The table lists 8 crystals of space group Pm-3m that contain phosphorus together with their entropy at 298 K, Debye temperature and Young's modulus, calculated with PBEsol in VASP 6.6.1.

```
crystal  entropy at 298 K (J/(K·mol of atoms))  elastic Debye temperature (K)  Young's modulus (GPa)
La4PTe3                                   42.5                         233.79                     82
Zr4PN3                                    23.7                         611.69                    327
La4P3S                                    33.0                         332.08                    121
La4As3P                                   37.4                         290.83                    108
Sc4As3P                                   27.7                         437.42                    147
La4PS3                                    32.8                         326.73                    120
Y4As3P                                    32.0                         372.60                    139
La4PSe3                                   37.8                         282.05                    105
```

A higher Young's modulus goes, as a rule, with a lower entropy at 298 K. An exception is La4P3S compared with La4PS3. Although La4P3S has the higher Young's modulus, 121 GPa against 120 GPa, its entropy at 298 K of 33.0 J/(K·mol of atoms) is higher than the 32.8 J/(K·mol of atoms) of La4PS3.

A mean entropy at 298 K of 36.7 J/(K·mol of atoms) is found for the 5 crystals that contain lanthanum, and one of 27.8 J/(K·mol of atoms) for the rest. With respect to the entropy at 298 K, the extremes are La4PTe3 at 42.5 J/(K·mol of atoms) and Zr4PN3 at 23.7 J/(K·mol of atoms). The entropy at 298 K increases throughout the series La4PS3 32.8 J/(K·mol of atoms), La4PSe3 37.8 J/(K·mol of atoms), La4PTe3 42.5 J/(K·mol of atoms), whose members differ only by one element descending its group.